# Table of calculated density of states near the Fermi level and volume per atom: crystals of space group P-6m2

The following table gives the density of states near the Fermi level and volume per atom of 17 crystals of space group P-6m2, as calculated in VASP 6.6.1 with PBEsol.

| crystal | DOS within 0.2 eV of the Fermi level (states/eV per atom) | volume per atom (Å³) |
|---|---|---|
| In2CdGeO6 | 0.09 | 13.1 |
| In2CdSnO6 | 0.10 | 13.8 |
| MnGa2SnO6 | 0.19 | 11.4 |
| Sr2Y2P2C | 0.21 | 26.3 |
| In2Ag3Au | 0.23 | 18.5 |
| Zr3W2N5 | 0.25 | 11.2 |
| HfW2MoN4 | 0.39 | 10.3 |
| LaPtSb | 0.45 | 24.7 |
| NiPd2IrGe2 | 0.49 | 13.9 |
| Ni4SiSn | 0.57 | 12.1 |
| ScTaGeO | 0.75 | 14.2 |
| Hf2V | 1.03 | 18.7 |
| CoNi2Cu | 1.16 | 10.6 |
| MnFe3 | 1.20 | 9.9 |
| Al2Co3Ru3 | 1.24 | 12.3 |
| Co4NiGe | 1.34 | 10.9 |
| BaLa2Zr | 1.48 | 33.3 |

Knowing the volume per atom of a crystal in this table says little about its density of states near the Fermi level. Although Ni4SiSn and Al2Co3Ru3 share almost the same volume per atom (12.1 Å³ against 12.3 Å³), the density of states near the Fermi level of Ni4SiSn is 0.57 states/eV per atom and that of Al2Co3Ru3 is 1.24 states/eV per atom. Splitting the table by whether the crystals contain cobalt gives 3 crystals with a mean density of states near the Fermi level of 1.25 states/eV per atom, and a mean of 0.53 states/eV per atom for the rest. At the upper end of the density of states near the Fermi level values is BaLa2Zr, with 1.48 states/eV per atom. At the lower end is In2CdGeO6, with 0.09 states/eV per atom.